## Calculated volume per atom and density of crystals of space group P6_3/mmc

Listed are 13 crystals of space group P6_3/mmc and their volume per atom and density. The calculations used PBE and were carried out in VASP. No calculation lies behind the mean atomic mass. It follows directly from the formula.

```
crystal	mean atomic mass (u)	volume per atom (Å³)	density (g/cm³)
Si2P	29	14.5	3.3
ZnBe2Se3	53	16.6	5.3
CdSi2	56	21.3	4.4
Co2Ru	73	11.9	10.2
As3Se	76	20.9	6.0
Si2Sn3	82	24.3	5.6
SiBiS	90	21.3	7.0
KGe3Pb	93	30.2	5.1
RbTl2N	127	27.9	7.6
CsTaSb2	139	32.1	7.2
LiRe3	141	13.9	16.8
RbIr3	166	29.5	9.3
Au3Br	168	22.1	12.6
```

In most pairs of crystals, the one with the higher density also has the higher mean atomic mass. Not every crystal fits. Co2Ru has the higher density (10.2 g/cm³, against 5.1 g/cm³ for KGe3Pb) but the lower mean atomic mass (73 u, against 93 u).

The lower density of KGe3Pb comes from the space its atoms occupy. They need 30.2 Å³ each, compared with 11.9 Å³ for Co2Ru, and this outweighs their greater mass. At one end of the density column stands LiRe3 with 16.8 g/cm³. At the other end stands Si2P with 3.3 g/cm³.